### Calculated elastic constant C33, elastic constant C11, elastic constant C13 and formation energy of crystals that contain aluminium

For 10 crystals that contain aluminium, the table gives the elastic constant C33, elastic constant C11, elastic constant C13 and formation energy. The calculations used PET-OMAD-S as implemented in UPET 0.3.1.

| crystal | structure | C33 (GPa) | C11 (GPa) | C13 (GPa) | formation energy (eV/atom) |
|---|---|---|---|---|---|
| AlGaBiAs | R3m | 91.4 | 79.8 | 32.5 | -0.05 |
| La2Al6AgAu | P4mm | 129.5 | 116.8 | 58.9 | -0.50 |
| ZnAl7 | P4/mmm | 114.8 | 123.2 | 56.3 | 0.01 |
| AlGaSe3 | R3c | 125.8 | 127.2 | 46.1 | -0.60 |
| Al6Cu2Ru | I4/mmm | 152.9 | 158.0 | 85.5 | -0.20 |
| Zn3Al2Pt3 | R3m | 112.6 | 182.2 | 81.5 | -0.46 |
| TiTaAl2 | P4/mmm | 204.9 | 253.2 | 89.8 | -0.33 |
| AlMoN2 | P3m1 | 492.2 | 321.0 | 142.6 | -0.79 |
| Al5BPN5 | P3m1 | 360.0 | 353.1 | 79.3 | -1.26 |
| AlBN2 | P-4m2 | 496.4 | 538.1 | 169.8 | -1.09 |

- There is a tendency for the elastic constant C11 to decrease as the formation energy increases.
- The tendency does not hold for Al6Cu2Ru and La2Al6AgAu. Although the formation energy of Al6Cu2Ru is higher (-0.20 eV/atom against -0.50 eV/atom), its elastic constant C11 is higher (158.0 GPa against 116.8 GPa).
- At 0.01 eV/atom, the formation energy of ZnAl7 is the highest in the set. The formation energy of Al5BPN5 is the lowest, at -1.26 eV/atom.